The effective hole mass, effective electron mass and band gap of crystals of four elements

Here the calculated effective hole mass, effective electron mass and band gap are shown for 7 crystals of four elements. The values come from BLYP calculations carried out in SIESTA 5.4.2. The calculations start from structures that were relaxed earlier with r2SCAN.

```
crystal     structure  hole mass (mₑ)  electron mass (mₑ)  band gap (eV)
Pb5Te2SeS2       I4mm             0.3               1.056           0.69
SrCaCd4P4        C2/m             0.2               0.102           0.91
MgZn3CdSe5       Imm2             0.3               0.114           1.38
SrAgSCl        P4/nmm             1.0               0.289           1.38
SrAgSF         P4/nmm             0.8               0.340           1.40
MgZnCd2S4        P3m1             0.5               0.181           1.65
AlGaAsP          Pmm2             0.2               0.348           1.69
```

Taken together, the 4 crystals in the table that contain sulfur have a mean effective hole mass of 0.7 mₑ. For the other crystals, the mean is 0.2 mₑ. There is no clear connection here between the effective electron mass and the effective hole mass.